This table covers 8 crystals of four elements and gives effective electron mass and formation energy for each. The values come from r2SCAN calculations run in VASP 6.6.1.

```
crystal,electron mass (mₑ),formation energy (eV/atom)
Mg2CdHg3Te6 (C2),0.07,-0.5350
MgZn7Se2S6 (P3m1),0.19,-1.0201
Sr6BiPN2 (Fm-3m),0.26,-1.0261
K4BeAsP (R3m),0.31,-0.5400
CsAg2Br2Cl (Ama2),0.40,-1.1052
Ba3CaTa2O9 (P6_3/mmc),0.91,-3.3437
SrAl2B2S7 (R32),0.98,-1.0585
La2ZnNiO6 (R-3),1.29,-2.5923
```

The formation energy ranges from −3.3437 eV/atom for Ba3CaTa2O9 to −0.5350 eV/atom for Mg2CdHg3Te6. Effective electron mass and formation energy run in opposite directions, as a rule. A larger effective electron mass mostly comes with a lower formation energy. K4BeAsP breaks the tendency. With 0.31 mₑ, its effective electron mass is larger than the 0.19 mₑ of MgZn7Se2S6. Its formation energy of −0.5400 eV/atom is higher than the −1.0201 eV/atom of MgZn7Se2S6.